**Crystals that contain hafnium: calculated volumes per atom**

We report the volumes per atom of 12 crystals that contain hafnium, calculated at the PET-OMat-S level with UPET. Mean atomic masses are taken from the chemical formulas rather than from the calculations.

| crystal | volume per atom (Å³) | mean atomic mass (u) |
|---|---|---|
| HfCr2N3 (I4/mmm) | 10.04 | 54 |
| HfNb2VN4 (P2/m) | 10.72 | 59 |
| ZrHf2TiO8 (Amm2) | 11.10 | 52 |
| HfWN2O2 (Pc) | 11.15 | 70 |
| ZrHf2NbO8 (P-4m2) | 11.25 | 56 |
| HfNb2N3 (P-3m1) | 11.27 | 68 |
| ZrHfN2 (P-3m1) | 11.89 | 74 |
| Zr5HfCN5 (P3m1) | 12.22 | 60 |
| Hf2HC (R-3m) | 12.26 | 92 |
| ZrHf2IrSi4 (Pm) | 16.41 | 94 |
| HfTiW4 (F-43m) | 17.93 | 160 |
| Zr3HfPt4Ge4 (P-43m) | 19.83 | 127 |

The volume per atom ranges from 10.04 Å³ for HfCr2N3 to 19.83 Å³ for Zr3HfPt4Ge4. Crystals with a higher mean atomic mass tend to have a larger volume per atom as well.

Compare HfWN2O2 and Zr5HfCN5: the mean atomic mass is higher for HfWN2O2 (70 u against 60 u), while the volume per atom of HfWN2O2 is smaller (11.15 Å³ against 12.22 Å³). The mean volume per atom comes to 11.21 Å³ across the 6 crystals that contain nitrogen, and to 14.80 Å³ across the others. Whether each of these crystals can actually be made is not settled by such calculations, and some are known only on paper.